This table holds calculated volume per atom and density of 6 crystals that contain niobium. Method: PBE, program: the unnamed code. The mean atomic mass is not a calculated result. It follows from the formula.

| crystal | structure | volume per atom (Å³) | density (g/cm³) | mean atomic mass (u) |
|---|---|---|---|---|
| TaNbO | I-4m2 | 17.76 | 9.0 | 96.6 |
| Nb3Cr | Fm-3m | 16.47 | 8.3 | 82.7 |
| NbCu | rock salt | 16.82 | 7.7 | 78.2 |
| NbMoTe4 | P-6m2 | 27.92 | 6.9 | 116.5 |
| Nb3Si2O | P6_3/mmc | 14.29 | 6.8 | 58.5 |
| MgNb2O4 | spinel | 11.80 | 5.5 | 39.2 |

Of all crystals here, NbMoTe4 has the largest volume per atom and MgNb2O4 the smallest. The volume per atom and the mean atomic mass tend to rise together: a larger volume per atom mostly comes with a higher mean atomic mass. Compare NbCu and Nb3Cr: the volume per atom is larger for NbCu (16.82 Å³, against 16.47 Å³), but the mean atomic mass is lower (78.2 u, against 82.7 u). Split by whether they contain oxygen, the crystals give mean volume per atom values of 14.62 Å³ (3 crystals) and 20.40 Å³ (the rest).